### Densities of states near the Fermi level in a set of crystals of two elements

The following table contains calculated values: the densities of states near the Fermi level of 11 crystals of two elements, obtained with optB88-vdW in CP2K. The calculations use structures that had previously been relaxed with r2SCAN. The mean atomic mass is not a result of the calculations. It follows directly from the chemical formula.

| crystal | structure | DOS within 0.2 eV of the Fermi level (states/eV per atom) | mean atomic mass (u) |
|---|---|---|---|
| NbB2 | I4_1/amd | 0.3 | 38.2 |
| RuB2 | Pmmn | 0.2 | 40.9 |
| RhSn | P2_13 | 0.3 | 110.8 |
| NbC | rock salt | 0.4 | 52.5 |
| Pt3Ru2 | R-3m | 1.1 | 157.5 |
| NbRh | P4/mmm | 0.8 | 97.9 |
| Pt3Ru5 | P-6m2 | 1.1 | 136.3 |
| PtRu | Pmn2_1 | 1.2 | 148.1 |
| PtMo | P-3m1 | 1.1 | 145.5 |
| Zr2Si | P-62m | 0.8 | 70.2 |
| Hf3B2 | P4/mbm | 0.9 | 111.4 |

PtRu shows the highest density of states near the Fermi level in the table (1.2 states/eV per atom), while the lowest belongs to RuB2 (0.2 states/eV per atom). On the whole, the crystals with the higher mean atomic mass are also those with the higher density of states near the Fermi level. Not every pair follows this pattern. For RhSn the mean atomic mass is 110.8 u and for Zr2Si it is 70.2 u, so RhSn has the higher mean atomic mass, yet the density of states near the Fermi level of RhSn, 0.3 states/eV per atom, is lower than the 0.8 states/eV per atom of Zr2Si.